The maximum gap near the Fermi level, distance to the site's neighbours and change in volume per atom of point defects in crystals that contain cadmium from calculation

Using SIESTA, I obtained the maximum gap near the Fermi level, distance to the site's neighbours and change in volume per atom of 11 point defects in crystals that contain cadmium at the WC level. These calculated values are listed in the table.

```
crystal,crystal structure,defect,max. gap near the Fermi level (eV),mean distance to neighbours (Å),change in volume (%)
ZnCdC2O6,R-3,25% Ga,2.29,1.7833,5.08
Li2ZnCdP2,P-4m2,6.25% Pb,0.89,2.7367,3.87
Cd5Te4S,R3m,"I-doped, cell of 30 atoms",0.30,3.0305,1.81
Zn4CdS5,I-4m2,12.5% Li,2.08,2.3617,0.03
Zn2CdS3,P3m1,"Al-doped, cell of 24 atoms",1.82,2.3046,-0.18
ZnCd2HgSe3S,Pm,"As-doped, cell of 32 atoms",0.33,2.5189,-0.58
ZnCd4Se5,I-4m2,10% P,0.59,2.5030,-1.47
CdTe,wurtzite,25% Al,0.32,2.7409,-1.82
SrCdF4,R-3m,"Sc-doped, cell of 24 atoms",3.92,2.1704,-1.97
Zn4Cd2SeS5,P3m1,"Cu-doped, cell of 36 atoms",0.72,2.3455,-2.03
ZnCd4Se2S3,R3m,25% Al,0.34,2.4044,-2.35
```

The maximum gap near the Fermi level ranges from 0.30 eV for I-doped Cd5Te4S to 3.92 eV for Sc-doped SrCdF4. On the whole, the maximum gap near the Fermi level falls as the distance to the site's neighbours rises: where the distance to the site's neighbours is larger, the maximum gap near the Fermi level is mostly smaller. The trend breaks down for Li2ZnCdP2 with 6.25% Pb relative to ZnCd4Se2S3 with 25% Al. Its distance to the site's neighbours is larger, at 2.7367 Å against 2.4044 Å, but its maximum gap near the Fermi level is larger, at 0.89 eV against 0.34 eV.